## Point defects in crystals that contain germanium compared by change in volume per atom and substitution energy

Calculated with PBEsol in the unnamed code, the change in volume per atom and substitution energy of 13 point defects in crystals that contain germanium are collected in the table below.

```
crystal     crystal structure                      defect  change in volume (%)  substitution energy (eV)
SiGe3O8                    C2  In-doped, cell of 24 atoms                 5.407                      3.51
HfWGeC                    R3m   B-doped, cell of 28 atoms                 0.530                      0.08
SiGe4SnN8                 I-4  Al-doped, cell of 28 atoms                 0.272                     -1.26
Si3Ge6Sn                   Cm   P-doped, cell of 30 atoms                 0.090                      0.41
Sc2Ge2O7                 C2/m  Ga-doped, cell of 33 atoms                 0.491                      2.06
PdPtSiGe               P2_1/m  Bi-doped, cell of 32 atoms                 2.789                      1.46
Si5GeSnC                   Cm  Al-doped, cell of 32 atoms                 0.076                      0.19
MgGeAs2                 I-42d  Ta-doped, cell of 32 atoms                 0.746                      1.06
ZnAg2GeTe4                I-4  Bi-doped, cell of 32 atoms                 0.322                      1.12
IrGe4                  P3_121  As-doped, cell of 30 atoms                -0.025                     -0.12
SrNi2Ge              P6_3/mmc  Cu-doped, cell of 32 atoms                 0.409                      0.27
GeSn3O8                  C2/m  In-doped, cell of 48 atoms                 0.769                      2.20
TaGe2                  P6_222  Si-doped, cell of 27 atoms                -0.529                     -0.29
```

Crystals with a larger change in volume per atom mostly have a higher substitution energy as well, though not in every case. Against the tendency, B-doped HfWGeC shows a larger change in volume per atom than P-doped Si3Ge6Sn (0.530 % vs. 0.090 %), while its substitution energy is lower (0.08 eV vs. 0.41 eV). The 3 crystals that contain oxygen have a mean substitution energy of 2.59 eV. The others average 0.29 eV.